### Calculated shear modulus, lattice parameter c and elastic constant C11 of crystals of space group P4/mmm

Calculated values of the shear modulus, lattice parameter c and elastic constant C11 are reported here for 6 crystals of space group P4/mmm. All calculations were carried out in the unnamed code at the r2SCAN+D3(BJ) level.

```
crystal,shear modulus (GPa),c (Å),C11 (GPa)
SrCaSbI,20.66,6.3647,49
TaNbC2,246.23,4.4447,642
TiNbCN,214.48,4.3220,573
SrZrTeO2,51.13,5.8046,243
TiNbAsC,114.58,4.9316,360
TiNbPC,137.54,4.7884,405
```

For TaNbC2 an elastic constant C11 of 642 GPa was obtained, the highest in the set, and for SrCaSbI one of 49 GPa, the lowest. The crystals are ranked identically by elastic constant C11 and by shear modulus.